We calculated the minimum direct gaps of 20 crystals that contain nitrogen. The method was MS2. The calculations ran in VASP. The atomic positions and cells had already been relaxed with PBEsol. The column with the mean atomic mass needs no calculation. The formula determines it. Keep in mind that some of these crystals exist only on paper. The calculations do not show which of them can be made.

| crystal | structure | minimum direct gap (eV) | mean atomic mass (u) |
|---|---|---|---|
| Al3InB2N6 | P1 | 3.71 | 25 |
| ScGaN2 | R-3m | 3.22 | 36 |
| ScAl3B2N6 | P1 | 3.04 | 19 |
| BC2N | P222_1 | 2.68 | 12 |
| Hf2SiN4 | Cc | 2.60 | 63 |
| Ge3N4 | Fd-3m | 2.36 | 39 |
| B4PN3 | Cm | 2.34 | 15 |
| SrCaNF | R3m | 2.06 | 40 |
| Al2InN3 | Cm | 1.77 | 35 |
| Sc4GaN5 | I4/m | 1.65 | 32 |
| Al2GaInN4 | R3m | 1.12 | 37 |
| AlGa4InN6 | P3m1 | 1.10 | 42 |
| Li2AgN | P4/mmm | 0.96 | 34 |
| Sc2In2BN5 | Cm | 0.94 | 40 |
| TaNb3N4 | Pmm2 | 0.76 | 64 |
| GaInN2 | Cm | 0.61 | 53 |
| Ca3SbN | Pm-3m | 0.55 | 51 |
| Ca3BiN | Pm-3m | 0.43 | 69 |
| GaInN2 | P-4m2 | 0.32 | 53 |
| GaInN2 | P3m1 | 0.22 | 53 |

The largest minimum direct gap in the table belongs to Al3InB2N6, at 3.71 eV. The smallest belongs to GaInN2 (P3m1), at 0.22 eV. Compare the minimum direct gap with the mean atomic mass. Where the minimum direct gap is larger, the mean atomic mass tends to be lower. Compare Hf2SiN4 with Li2AgN. Hf2SiN4 has a minimum direct gap of 2.60 eV, Li2AgN one of 0.96 eV. Still, Hf2SiN4 has a higher mean atomic mass, with 63 u against 34 u. Group the crystals by whether they contain boron. There are 5 that do, with a mean minimum direct gap of 2.54 eV. The others have a mean minimum direct gap of 1.32 eV.